## Computed c-axis phonon-limited resistivity at 300 K, electron mean free path at 300 K, basal-plane product of resistivity and mean free path and mean nearest-neighbour distance for crystals of space group R-3m

For 10 crystals of space group R-3m, the c-axis phonon-limited resistivity at 300 K, electron mean free path at 300 K, basal-plane product of resistivity and mean free path and mean nearest-neighbour distance were calculated with PBEsol, using the unnamed code, and are collected in the table.

| crystal | c-axis phonon-limited resistivity at 300 K (μΩ cm) | electron mean free path at 300 K (nm) | basal-plane product of resistivity and mean free path (×10⁻¹⁶ Ω m²) | mean nearest-neighbour distance (Å) |
|---|---|---|---|---|
| Ti3C2 | 28 | 10.35 | 14.33 | 2.0869 |
| TiVC2 | 21 | 5.02 | 10.76 | 2.0871 |
| Hf2C | 32 | 6.45 | 12.53 | 2.2522 |
| Hf2BC | 15 | 12.24 | 8.77 | 2.3255 |
| Hf2InC | 40 | 16.27 | 14.71 | 2.4667 |
| AlNi | 4 | 18.52 | 11.20 | 2.4817 |
| Cu | 2 | 37.87 | 6.67 | 2.5119 |
| Al2SbP | 20 | 6.91 | 9.82 | 2.6105 |
| CaSi2 | 28 | 13.28 | 38.92 | 2.6224 |
| Hf2Al3Ni | 26 | 4.41 | 16.73 | 2.6665 |

Crystals with a higher c-axis phonon-limited resistivity at 300 K mostly have a larger basal-plane product of resistivity and mean free path as well. One exception is given by Hf2C and Hf2Al3Ni, with values of c-axis phonon-limited resistivity at 300 K of 32 μΩ cm and 26 μΩ cm and values of basal-plane product of resistivity and mean free path of 12.53 ×10⁻¹⁶ Ω m² and 16.73 ×10⁻¹⁶ Ω m². Here the crystal with the higher c-axis phonon-limited resistivity at 300 K, Hf2C, has the smaller basal-plane product of resistivity and mean free path.

Another exception is found for Hf2InC and CaSi2. Although Hf2InC has the higher c-axis phonon-limited resistivity at 300 K (40 μΩ cm against 28 μΩ cm), its basal-plane product of resistivity and mean free path of 14.71 ×10⁻¹⁶ Ω m² is smaller than that of CaSi2 (38.92 ×10⁻¹⁶ Ω m²). The basal-plane product of resistivity and mean free path is largest for CaSi2 and smallest for Cu, with values of 38.92 ×10⁻¹⁶ Ω m² and 6.67 ×10⁻¹⁶ Ω m² respectively.